Calculated mean nearest-neighbour distance and formation energy for crystals that contain indium

The mean nearest-neighbour distance and formation energy in this table come from vdW-DF3-opt1 calculations in Quantum ESPRESSO and cover 9 crystals that contain indium. The mean atomic mass column comes from the chemical formula alone.

| crystal | mean nearest-neighbour distance (Å) | formation energy (eV/atom) | mean atomic mass (u) |
|---|---|---|---|
| Ta3In (P4/mmm) | 2.857 | 0.05 | 164.4 |
| GaIn6Sb7 (R3) | 2.767 | -0.08 | 115.1 |
| InGeTe3 (P-31m) | 2.641 | -0.17 | 114.0 |
| In2Ge2Te5 (P-3m1) | 2.893 | -0.19 | 112.5 |
| AlIn6Sb7 (R3) | 2.772 | -0.09 | 112.0 |
| InSiTe3 (P-31m) | 2.584 | -0.20 | 105.1 |
| Nb3In (P4/mmm) | 2.854 | -0.03 | 98.4 |
| InCd2CuS4 (I-42m) | 2.378 | -0.63 | 66.4 |
| Zn2InCuS4 (I-42m) | 2.319 | -0.74 | 54.7 |

The largest mean nearest-neighbour distance in the table belongs to In2Ge2Te5 (2.893 Å), the smallest to Zn2InCuS4 (2.319 Å). Where the formation energy is higher, the mean nearest-neighbour distance is usually larger too. One exception is GaIn6Sb7: its formation energy is higher than that of In2Ge2Te5 (-0.08 eV/atom against -0.19 eV/atom), yet its mean nearest-neighbour distance is smaller (2.767 Å against 2.893 Å).